## Calculated minimum direct gaps of crystals of space group R3

Calculations with PBE0, run in VASP, provide the minimum direct gaps of the 16 crystals of space group R3 listed below. The underlying structures are those obtained from an earlier relaxation with PBEsol. Unlike the other columns, the mean atomic mass is determined by the formula alone and was not calculated.

<table>
<tr><th>crystal</th><th>minimum direct gap (eV)</th><th>mean atomic mass (u)</th></tr>
<tr><td>La3ScO6</td><td>5.96</td><td>56</td></tr>
<tr><td>ScAlGa2Se6</td><td>2.34</td><td>69</td></tr>
<tr><td>Hf3Ge3N8</td><td>3.35</td><td>62</td></tr>
<tr><td>ScAl2InSe6</td><td>2.84</td><td>69</td></tr>
<tr><td>Ga2InBiO6</td><td>4.71</td><td>56</td></tr>
<tr><td>Li2NbBiO6</td><td>3.80</td><td>41</td></tr>
<tr><td>NaLiNb2O6</td><td>5.34</td><td>31</td></tr>
<tr><td>Sc2AlBiO6</td><td>4.39</td><td>42</td></tr>
<tr><td>TiFe2PbO6</td><td>3.29</td><td>46</td></tr>
<tr><td>Al3GaO6</td><td>7.54</td><td>25</td></tr>
<tr><td>YSc2AlO6</td><td>7.12</td><td>30</td></tr>
<tr><td>Sc2AlInO6</td><td>6.29</td><td>33</td></tr>
<tr><td>Li2VBiO6</td><td>3.32</td><td>37</td></tr>
<tr><td>Mg2TiGeO6</td><td>5.83</td><td>27</td></tr>
<tr><td>ScIn3O6</td><td>4.53</td><td>49</td></tr>
<tr><td>Y3ScO6</td><td>6.91</td><td>41</td></tr>
</table>

As a rule, those crystals whose mean atomic mass is higher have a minimum direct gap that is smaller. Not every pair follows the trend. La3ScO6, whose mean atomic mass is higher than that of Li2VBiO6 (56 u versus 37 u), has a minimum direct gap of 5.96 eV, which is larger than the 3.32 eV found for Li2VBiO6. Similarly, whereas Y3ScO6 has a higher mean atomic mass than NaLiNb2O6 (41 u and 31 u respectively), the minimum direct gap of Y3ScO6 is larger than that of NaLiNb2O6, with values of 6.91 eV and 5.34 eV. Averaged over the 13 crystals that contain oxygen, the minimum direct gap is 5.31 eV. For the remaining crystals the average is 2.84 eV.